**Crystals of the CsCl type: lattice parameter a and formation energy**

The table gives calculated lattice parameter a and formation energy for 12 crystals of the CsCl type. The calculations were done in UPET at the PET-MAD-S 1.6 level. The mean atomic mass column is simply worked out from each formula.

| crystal | mean atomic mass (u) | a (Å) | formation energy (eV/atom) |
|---|---|---|---|
| TlBr | 142.1 | 4.01 | -1.085 |
| AlIr | 109.6 | 3.00 | -1.045 |
| InBr | 97.4 | 3.98 | -0.815 |
| GaRh | 86.3 | 3.00 | -0.744 |
| NaS | 27.5 | 3.36 | -0.615 |
| MgAu | 110.6 | 3.28 | -0.600 |
| SrTl | 146.0 | 4.06 | -0.535 |
| NbRu | 97.0 | 3.17 | -0.248 |
| InSe | 96.9 | 3.60 | -0.212 |
| ZrAg | 99.5 | 3.44 | 0.044 |
| InAg | 111.3 | 3.45 | 0.056 |
| GeSe | 75.8 | 3.48 | 0.302 |

Of all the crystals in the table, GeSe has the highest formation energy (0.302 eV/atom) and TlBr the lowest (-1.085 eV/atom). For these crystals, the mean atomic mass does not follow the formation energy in any obvious way.